Work function and net spin moment per atom of films with (100) faces

Calculations with PBE in GPAW 26.7.0 gave the work function and net spin moment per atom of 14 films with (100) faces, which are listed in the table.

| crystal | crystal structure | film | work function (eV) | net moment per atom (μB) |
|---|---|---|---|---|
| FeCl2(100) | rutile | 5.9 Å | 5.58 | 1.33 |
| VO2(100) | P4_2/mnm | 4.6 Å | 5.52 | 0.33 |
| FeCoB2(100) | Pmn2_1 | 6.0 Å | 5.00 | 0.32 |
| Ni5Pt(100) | Cmmm | 7.2 Å | 4.98 | 0.64 |
| FeNi(100) | C2/m | 16.4 Å | 4.92 | 1.67 |
| Fe2Ni2Pt(100) | – | 7 Å, Pt at the surface | 4.88 | 1.50 |
| Ni3Pd2(100) | C2/m | 7.4 Å | 4.88 | 0.62 |
| Co3Ag(100) | I4/mmm | 7.4 Å | 4.54 | 1.31 |
| NbMnSi2Ge2(100) | – | 8 Å, Si at the surface | 4.54 | 0.28 |
| Mn3Al5Fe2Ge5(100) | – | 10 Å, Fe at the surface | 4.51 | 0.69 |
| CrTeC(100) | Pmn2_1 | 5.1 Å | 4.49 | 0.69 |
| TaVO4(100) | Cmmm | 13.2 Å | 4.39 | 0.32 |
| MnGeSn(100) | P4/nmm | 10.8 Å | 4.33 | 0.93 |
| Na2Ni2Au(100) | – | 7 Å, Ni at the surface | 3.52 | 0.30 |

No clear connection between the net spin moment per atom and the work function appeared in these data. Averaged over the 5 crystals that contain iron, the net spin moment per atom was 1.10 μB. For the remaining crystals the mean was 0.60 μB. The net spin moment per atom ranged from 0.28 μB for NbMnSi2Ge2(100) to 1.67 μB for FeNi(100).